## Young's modulus and elastic constant C12 for a set of crystals that contain tungsten

The following table contains the Young's modulus and elastic constant C12 of 7 crystals that contain tungsten. All values are calculated, using SevenNet-l3i5+D3(BJ) in SevenNet 0.13.0.

| crystal | Young's modulus (GPa) | C12 (GPa) |
|---|---|---|
| WS2 (R3m) | 84.50 | 92.21 |
| WS2 (P6_3/mmc) | 73.45 | 92.07 |
| WSnS4 (P-6m2) | 70.92 | 73.83 |
| W2Mo2SeS7 (P3m1) | 70.27 | 83.17 |
| WMoSe2S2 (P-6m2) | 62.01 | 77.01 |
| WTeSe (P-6m2) | 50.15 | 66.51 |
| Rb3W2Cl9 (P6_3/mmc) | 16.78 | 11.31 |

The Young's modulus ranges from 16.78 GPa for Rb3W2Cl9 to 84.50 GPa for WS2 (R3m). There is a general tendency for the elastic constant C12 to be higher in crystals whose Young's modulus is higher. Comparing WSnS4 with W2Mo2SeS7 gives a counterexample. The Young's modulus is higher for WSnS4 (70.92 GPa against 70.27 GPa), while the elastic constant C12 is lower (73.83 GPa against 83.17 GPa).